Below are the outward shift of the neighbours, maximum shift of a host atom and density of states near the Fermi level of 8 point defects in crystals that contain germanium, all computed with PBE using GPAW.

| crystal | crystal structure | defect | mean outward shift of neighbours (Å) | max. shift of a host atom (Å) | DOS within 0.4 eV of the Fermi level (states/eV per atom) |
|---|---|---|---|---|---|
| Ti2SiGe | Pmmm | Ge-on-Ti antisite (site 2 of 2), cell of 32 atoms | 0.0 | 0.203 | 0.64 |
| AlGeAsSe | P4/mmm | As-on-Se antisite, cell of 32 atoms | −0.1 | 0.073 | 0.25 |
| Si2Ge3Sn | P3m1 | Si vacancy (site 2 of 2), cell of 23 atoms | −0.2 | 0.394 | 0.23 |
| WSiGe | I4mm | W vacancy, −1% biaxial strain in the (001) plane, cell of 26 atoms | 0.0 | 0.104 | 0.21 |
| CaBe2Ge2 | P4/nmm | Ge-on-Be antisite (5-fold site), cell of 30 atoms | 0.2 | 0.230 | 0.17 |
| Si2GeC | P3m1 | Si vacancy (site 1 of 6), cell of 35 atoms | 0.5 | 0.490 | 0.16 |
| SiGe2C | P3m1 | Ge-on-C antisite, cell of 36 atoms | 0.3 | 0.329 | 0.14 |
| Si3Ge2C | Imm2 | Ge-on-C antisite, cell of 30 atoms | 0.4 | 0.409 | 0.07 |

Crystals with a larger outward shift of the neighbours mostly have a lower density of states near the Fermi level. Not all crystals follow this. The Ge-on-Ti antisite in Ti2SiGe has a larger outward shift of the neighbours than the Si vacancy in Si2Ge3Sn (0.0 Å against −0.2 Å) but a higher density of states near the Fermi level (0.64 states/eV per atom against 0.23 states/eV per atom).